Crystals with the rock-salt structure: Young's modulus, elastic constant C12 and elastic constant C44

For 17 crystals with the rock-salt structure, we compute the Young's modulus, elastic constant C12 and elastic constant C44 with SCAN, using VASP 6.6.1, and collect the results in the table below.

```
crystal  Young's modulus (GPa)  C12 (GPa)  C44 (GPa)
VC                       599.6     168.89     247.38
TaC                      568.1     140.70     188.33
ZrC                      413.0     107.78     162.94
InN                      284.2     140.74     136.35
ZrN                      390.8     117.77     122.55
LiF                      148.3      50.62      67.74
TaN                      300.2     155.11      45.34
InSe                      42.1      58.90      22.07
SnSe                      80.4      11.63      19.65
PbSe                      75.9      15.19      18.51
InS                       34.9      62.18      17.90
PbTe                      66.8       6.53      15.70
RbF                       38.1      13.61       9.16
NaI                       25.5      10.21       7.48
CsF                       30.1      13.55       7.32
KI                        17.7       3.55       3.93
CsI                       12.2       1.36       2.29
```

As a rule, the table shows a higher elastic constant C44 for crystals whose Young's modulus is higher. Compared with InSe, PbSe goes against the trend. It has a higher Young's modulus, 75.9 GPa instead of 42.1 GPa, and still its elastic constant C44 of 18.51 GPa is lower than the 22.07 GPa of InSe.